This table holds 8 crystals of three elements. For each one it gives the minimum optical phonon frequency, formation energy and density of states near the Fermi level, as calculated with PBEsol in the unnamed plane-wave code.

\begin{tabular}{lrrr}
\hline
crystal & min. optical phonon at Γ (cm⁻¹) & formation energy (eV/atom) & DOS within 0.2 eV of the Fermi level (states/eV per atom) \\
\hline
WMoC (R3m) & 146.04 & -0.0978 & 0.5 \\
NbAl2W5 (P-4m2) & 123.05 & -0.1187 & 0.3 \\
TaNbSi (Fmmm) & 111.53 & -0.6183 & 0.6 \\
TaAl6W (P4/mmm) & 104.57 & -0.2149 & 0.5 \\
Ca3ZnO (Pm-3m) & 102.51 & -1.2502 & 0.7 \\
HfNbGe2 (P4/mmm) & 66.93 & -0.3852 & 0.6 \\
TaSbS2 (P-6m2) & 43.84 & -0.8396 & 0.3 \\
Nb4CN3 (P4/mmm) & -61.33 & -1.0395 & 0.4 \\
\hline
\end{tabular}

The table shows a trend. When the minimum optical phonon frequency is higher, the formation energy is mostly higher too. TaSbS2 and Ca3ZnO are a counterexample. With 102.51 cm⁻¹ against 43.84 cm⁻¹, Ca3ZnO has the higher minimum optical phonon frequency. But its formation energy is lower: −1.2502 eV/atom, against −0.8396 eV/atom for TaSbS2. Group the crystals that contain tungsten. There are 3 of them, with a mean formation energy of −0.1438 eV/atom. The others average −0.8266 eV/atom.

A negative value in this table marks an imaginary phonon frequency. An imaginary frequency means that the structure is not stable in this form.